Table of lattice parameter a and Young's modulus for crystals of space group Pmm2 that contain sulfur

This table collects calculated lattice parameter a and Young's modulus for 13 crystals of space group Pmm2 that contain sulfur. All values come from PBE calculations carried out in VASP 6.6.1.

<table>
<tr><th>crystal</th><th>a (Å)</th><th>Young's modulus (GPa)</th></tr>
<tr><td>CdHg3Te3S</td><td>4.59</td><td>35</td></tr>
<tr><td>Mg2CdHgTe3S</td><td>4.55</td><td>36</td></tr>
<tr><td>Cd4TeSe2S</td><td>4.41</td><td>40</td></tr>
<tr><td>CaCdSeS</td><td>4.39</td><td>24</td></tr>
<tr><td>ZnCd3Te2SeS</td><td>4.39</td><td>43</td></tr>
<tr><td>Zn2Cd2Te2SeS</td><td>4.28</td><td>49</td></tr>
<tr><td>Cd2Hg2SeS3</td><td>4.27</td><td>42</td></tr>
<tr><td>Zn3CdTe2SeS</td><td>4.26</td><td>57</td></tr>
<tr><td>MgPbSeS</td><td>4.23</td><td>52</td></tr>
<tr><td>Zn4Te2SeS</td><td>4.17</td><td>65</td></tr>
<tr><td>ZnHgSeS</td><td>4.09</td><td>54</td></tr>
<tr><td>Zn2Hg2SeS3</td><td>4.08</td><td>57</td></tr>
<tr><td>ScCuSO</td><td>3.74</td><td>121</td></tr>
</table>

On the whole, the lattice parameter a is smaller where the Young's modulus is higher. The tendency does not hold for Mg2CdHgTe3S and CaCdSeS. With a Young's modulus of 36 GPa, Mg2CdHgTe3S exceeds CaCdSeS (24 GPa), while its lattice parameter a of 4.55 Å is larger than the 4.39 Å of CaCdSeS.